This table collects the densities of states near the Fermi level of 8 crystals of space group P4/mmm. The values come from LAK calculations carried out in VASP 6.6.1. Relaxation of the structures was done separately, with PBE, before the present calculations. The mean atomic mass is not a computed result. It follows from the chemical formula.

| crystal | DOS within 0.2 eV of the Fermi level (states/eV per atom) | mean atomic mass (u) |
|---|---|---|
| PtW | 0.729 | 189.5 |
| TiTaRu2 | 0.664 | 107.7 |
| Cd2Cu2N | 0.374 | 73.2 |
| Al2RhRu | 0.308 | 64.5 |
| Ni2SiGe | 0.549 | 54.5 |
| Ba2TiMoO6 | 0.258 | 51.4 |
| Ca2TaFeO6 | 0.075 | 41.3 |
| Ca2NbFeO6 | 0.085 | 32.5 |

- No crystal in the table exceeds the density of states near the Fermi level of PtW, which is 0.729 states/eV per atom. None falls below that of Ca2TaFeO6, which is 0.075 states/eV per atom.
- Crystals with a higher mean atomic mass tend to have a higher density of states near the Fermi level as well.
- The trend does not hold for Cd2Cu2N against Ni2SiGe. Although Cd2Cu2N has a higher mean atomic mass, 73.2 u compared with 54.5 u, its density of states near the Fermi level of 0.374 states/eV per atom is lower than the 0.549 states/eV per atom of Ni2SiGe.